## Values of surface energy, electron affinity and ionisation energy across films that contain tin

For 11 films that contain tin, the surface energy, electron affinity and ionisation energy were calculated with r2SCAN using GPAW and are given below.

| crystal | crystal structure | film | surface energy (J/m²) | electron affinity (eV) | ionisation energy (eV) |
|---|---|---|---|---|---|
| HfSnO4(010) | Pnc2 | 9.8 Å | 2.144 | 4.965 | 7.9 |
| Sn3N4(10-10) | P6_3/m | 7.6 Å | 1.497 | 6.024 | 6.0 |
| CdSnP2(110) | I-42d | 6.3 Å | 0.735 | 4.743 | 5.5 |
| ZnSnAs2(110) | I-42d | 6.2 Å | 0.705 | 4.857 | 5.1 |
| SnPb2Te2Se(100) | Imm2 | 6.7 Å | 0.478 | 4.276 | 4.3 |
| GeSnTe2(010) | Cm | 10.7 Å | 0.303 | 4.094 | 4.8 |
| BaAg2SnS4(010) | I222 | 3.6 Å | 0.286 | 3.650 | 6.0 |
| GeSn2Te2Se(11-20) | P3m1 | 8.5 Å | 0.220 | 3.982 | 4.9 |
| Ge2SnTe2Se(11-20) | P3m1 | 4.2 Å | 0.211 | 3.923 | 5.0 |
| Sn2TeSe(11-20) | R-3m | 4.3 Å | 0.152 | 3.649 | 4.9 |
| Rb2SnBr6(111) | Fm-3m | 6.1 Å | 0.074 | 4.508 | 6.7 |

Among these crystals, the electron affinity of Sn3N4(10-10) is largest, at 6.024 eV. That of Sn2TeSe(11-20) is smallest, at 3.649 eV. Crystals with a larger electron affinity tend to have a higher surface energy as well. The trend does not hold for Rb2SnBr6(111) and BaAg2SnS4(010). Although the electron affinity of Rb2SnBr6(111) is larger (4.508 eV versus 3.650 eV), its surface energy, 0.074 J/m², is lower than that of BaAg2SnS4(010), 0.286 J/m². A mean electron affinity of 3.985 eV is found for the 5 crystals that contain tellurium, against 4.791 eV for all others.